This table holds calculated values of the minimum direct gaps for 15 crystals that contain sulfur. The calculations were done in VASP 6.6.1 at the G0W0@PBEsol level. We take the crystal structures as relaxed earlier with PBE. We should keep in mind that the mean atomic mass comes from the formula alone, not from the calculations.

| crystal | structure | minimum direct gap (eV) | mean atomic mass (u) |
|---|---|---|---|
| Pb4Se3S | Pm-3m | 0.6 | 137 |
| Pb2SeS | R-3m | 0.8 | 131 |
| TlBiS2 | R-3m | 0.8 | 119 |
| GaIn3S6 | R3 | 0.9 | 61 |
| KSbS2 | R-3m | 2.0 | 56 |
| Mg3HgS4 | P3m1 | 2.0 | 50 |
| Zn2SeS | P-4m2 | 2.4 | 60 |
| CsLiSO | P3m1 | 2.5 | 47 |
| ScAl2GaS6 | R3 | 2.9 | 36 |
| ScTlS2 | P6_3/mmc | 2.9 | 78 |
| ZnS | zinc blende | 3.1 | 49 |
| YTlS2 | R-3m | 3.4 | 89 |
| CaTiSO2 | P3m1 | 3.4 | 30 |
| Mg2SeS | P-4m2 | 4.2 | 40 |
| KYS2 | R-3m | 4.6 | 48 |

There is a general tendency for the mean atomic mass to be lower in crystals whose minimum direct gap is larger. Not every pair follows this. Although YTlS2 has a larger minimum direct gap than Mg3HgS4 (3.4 eV against 2.0 eV), its mean atomic mass is higher (89 u against 50 u). The largest minimum direct gap in the table belongs to KYS2 (4.6 eV). The smallest minimum direct gap belongs to Pb4Se3S (0.6 eV).